### Crystals that contain aluminium: formation energy, bulk modulus and elastic constant C13

Using MACE 0.3.16 and MACE-MPA-0, the formation energy, bulk modulus and elastic constant C13 were calculated for 11 crystals that contain aluminium, as listed in the table below.

| crystal | formation energy (eV/atom) | bulk modulus (GPa) | C13 (GPa) |
|---|---|---|---|
| AlGaIn2SbAs3 (R3m) | -0.2421 | 51.2 | 30.75 |
| Al4Ga4As3PN4 (R3m) | -0.3628 | 86.3 | 53.83 |
| AlPSe4 (I-4) | -0.3820 | 18.0 | 15.73 |
| ThAl3 (P6_3/mmc) | -0.4159 | 98.3 | 75.40 |
| Al2NiCu (P4/mmm) | -0.4311 | 147.4 | 136.16 |
| Al3Ga3AsP5 (P3m1) | -0.5087 | 85.9 | 45.63 |
| TaAlCoRh (P4mm) | -0.6105 | 218.8 | 177.65 |
| AlGaIr2 (P4/mmm) | -0.6788 | 254.8 | 217.70 |
| Al3Ga2InN6 (P31m) | -0.8748 | 167.9 | 78.07 |
| Al2BN3 (P3m1) | -1.0716 | 217.6 | 89.98 |
| ScAl2GaO6 (P-3m1) | -2.9706 | 193.2 | 126.94 |

Of all the crystals listed, AlGaIr2 comes out with the highest elastic constant C13 (217.70 GPa), while AlPSe4 has the lowest (15.73 GPa). As a rule, the elastic constant C13 and the bulk modulus go up together here, though not in every case. Al2NiCu does not fit this tendency. Its elastic constant C13 is higher than that of Al2BN3 (136.16 GPa against 89.98 GPa), yet its bulk modulus is lower (147.4 GPa against 217.6 GPa). Averaged over the 3 crystals that contain phosphorus, the elastic constant C13 is 38.40 GPa. For the rest it is 116.58 GPa. Whether all of these crystals can be made is not something these calculations show. A few of them exist only on paper.